Calculated mean nearest-neighbour distance and density of crystals that contain antimony

For 9 crystals that contain antimony, the mean nearest-neighbour distance and density were obtained from PBEsol calculations in VASP and are collected in the following table.

| crystal | structure | mean nearest-neighbour distance (Å) | density (g/cm³) |
|---|---|---|---|
| In3BSb4 | P-43m | 2.52 | 5.876 |
| Mg2AgPdSb2 | P-4m2 | 2.73 | 6.531 |
| LiSbTe2 | Pnnm | 3.02 | 5.714 |
| Ta4Fe4Bi3Sb | P-43m | 2.58 | 13.188 |
| Cu12Sn3Sb | Pmm2 | 2.60 | 9.239 |
| Ga3SbAs4 | P3m1 | 2.49 | 5.216 |
| NaSb | P4/mmm | 3.26 | 4.739 |
| LaFe2SbO6 | R32 | 2.02 | 7.044 |
| Ga3SbAs2 | C2 | 2.48 | 5.429 |

For the crystals in the table, the mean nearest-neighbour distance gives no clear indication of the density. A similar mean nearest-neighbour distance does not imply a similar density, as shown by Ta4Fe4Bi3Sb (2.58 Å, 13.188 g/cm³) and Cu12Sn3Sb (2.60 Å, 9.239 g/cm³). Of all entries, NaSb shows the largest mean nearest-neighbour distance (3.26 Å) and LaFe2SbO6 the smallest (2.02 Å).